Calculated degree of spin polarisation near the Fermi level, maximum atomic spin moment and density of states near the Fermi level for crystals of space group P4/mmm that contain zinc

Listed below are 6 crystals of space group P4/mmm that contain zinc together with their degree of spin polarisation near the Fermi level, maximum atomic spin moment and density of states near the Fermi level, each obtained from an LDA calculation in SIESTA. Structural relaxation was carried out separately, with PBEsol, before the present calculations were run.

| crystal | degree of spin polarisation (%) | max. spin moment of an atom (μB) | DOS within 0.2 eV of the Fermi level (states/eV per atom) |
|---|---|---|---|
| ScVZn2 | 1.7 | 1.138 | 1.01 |
| ZnCoPb2O4 | 69.8 | 1.802 | 0.52 |
| Ca2MnZnO6 | 63.8 | 1.484 | 0.75 |
| Mn3Zn5Ag2 | 38.1 | 2.854 | 0.54 |
| Mn2ZnAl | 43.7 | 2.515 | 0.71 |
| MnZn2Au | 38.4 | 2.679 | 0.46 |

As a rule, though not without exceptions, the crystals with a higher density of states near the Fermi level are those with a smaller maximum atomic spin moment. One departure from the trend involves Mn3Zn5Ag2 and ZnCoPb2O4. The density of states near the Fermi level is 0.54 states/eV per atom for Mn3Zn5Ag2 and 0.52 states/eV per atom for ZnCoPb2O4, whereas the maximum atomic spin moment is 2.854 μB and 1.802 μB respectively, so the maximum atomic spin moment of Mn3Zn5Ag2 is larger despite its higher density of states near the Fermi level. At 1.01 states/eV per atom, the density of states near the Fermi level of ScVZn2 exceeds that of every other entry, and at 0.46 states/eV per atom, the density of states near the Fermi level of MnZn2Au is below all the rest.